Calculations with GPAW 26.7.0 at the PBE+D3(BJ) level have now been completed for 14 crystals that contain tin, and the table gives their volume per atom and density. The mean atomic mass is not a calculated result but follows from the formula.

| crystal | structure | mean atomic mass (u) | volume per atom (Å³) | density (g/cm³) |
|---|---|---|---|---|
| Sn2Te2SeS | Cm | 100.6 | 27.0 | 6.2 |
| Sn4Se7S | P3m1 | 88.3 | 23.9 | 6.1 |
| MoSnSe3S | Cm | 80.6 | 21.9 | 6.1 |
| CdSnO2 | I4mm | 65.8 | 18.1 | 6.0 |
| SnPbSb2 | R3m | 142.4 | 39.7 | 5.9 |
| Sn2TeSeS2 | P3m1 | 84.7 | 25.0 | 5.6 |
| Sn4TeSe4S3 | P3m1 | 84.5 | 25.1 | 5.6 |
| TiSn3Se6S2 | P3m1 | 78.5 | 23.7 | 5.5 |
| ZrNbSn4Se6S6 | P3m1 | 73.6 | 22.8 | 5.4 |
| GeSnSe2S2 | P2/m | 68.9 | 22.6 | 5.1 |
| ZrSn2Se2S4 | P3m1 | 68.3 | 23.1 | 4.9 |
| TiSnSeS3 | Pm | 57.0 | 21.2 | 4.5 |
| MgAl2SnO6 | P-3m1 | 29.3 | 11.3 | 4.3 |
| TiSnS4 | P2/m | 49.1 | 20.4 | 4.0 |

At 39.7 Å³, the volume per atom of SnPbSb2 is the largest in the set, while MgAl2SnO6 comes lowest with 11.3 Å³. Where the mean atomic mass is higher, the volume per atom is usually larger too. The trend does not hold for MoSnSe3S and ZrSn2Se2S4. Although MoSnSe3S has the higher mean atomic mass (80.6 u against 68.3 u), its volume per atom is smaller: 21.9 Å³ against 23.1 Å³.